The table lists the band gaps of 6 crystals of space group P-43m, calculated with PBEsol in ABINIT. All crystal structures had first been relaxed with PBE. Unlike the other columns, the mean atomic mass comes from the formula, not from the calculations.

```
crystal  mean atomic mass (u)  band gap (eV)
Y4P2S3                     57            0.3
Si7C                       26            0.0
Al4Sb3P                    63            0.7
Al4As3P                    45            1.3
SiSn3C4                    54            1.6
Al3InN4                    31            2.3
```

The largest band gap belongs to Al3InN4, at 2.3 eV, and the smallest band gap to Si7C, at 0.0 eV. Here the band gap does not follow the mean atomic mass in any clear pattern. Averaged over the 3 crystals that contain aluminium, the band gap is 1.4 eV, against 0.6 eV for the others.